Values for density, mean nearest-neighbour distance and band gap of 8 crystals that contain bromine come from PBE calculations run in Quantum ESPRESSO 7.5. The mean atomic mass is not a computed result, it follows from the formula. PBE usually underestimates band gaps compared with measurement. With PBE, volumes tend to come out a bit too large, which makes densities a bit too low. Not all of these crystals are known to be makeable, and some exist only as calculations. These results don't settle that.

| crystal | structure | density (g/cm³) | mean nearest-neighbour distance (Å) | band gap (eV) | mean atomic mass (u) |
|---|---|---|---|---|---|
| LiBr | zinc blende | 2.813 | 2.554 | 4.93 | 43.4 |
| Na4Br3F | Pm-3m | 2.934 | 2.916 | 4.15 | 43.8 |
| Na4LiBr5 | I4/mmm | 3.139 | 2.899 | 4.05 | 49.8 |
| SrCaBrCl3 | R3m | 3.018 | 2.985 | 4.84 | 52.3 |
| RbCaIBr2 | Pmma | 3.350 | 3.079 | 3.53 | 82.5 |
| CsCaIBr2 | Pmma | 3.677 | 3.136 | 3.84 | 91.9 |
| In2Ag2IBr2Cl | P4mm | 4.268 | 2.892 | 1.11 | 95.9 |
| La2Te2BrCl | P2_1/c | 6.020 | 3.146 | 0.78 | 108.1 |

The highest density belongs to La2Te2BrCl (6.020 g/cm³) and the lowest to LiBr (2.813 g/cm³). Where the mean atomic mass is higher, the density is mostly higher as well. One exception is SrCaBrCl3. Its mean atomic mass is higher than that of Na4LiBr5 (52.3 u vs 49.8 u), but its density is lower (3.018 g/cm³ vs 3.139 g/cm³). SrCaBrCl3 has heavier atoms than Na4LiBr5 but is still less dense. Its atoms take up more room, 28.791 Å³ against 26.370 Å³, and with density being mean atomic mass over volume per atom, that settles it. The 3 crystals that contain chlorine have a mean density of 4.435 g/cm³, the others 3.183 g/cm³.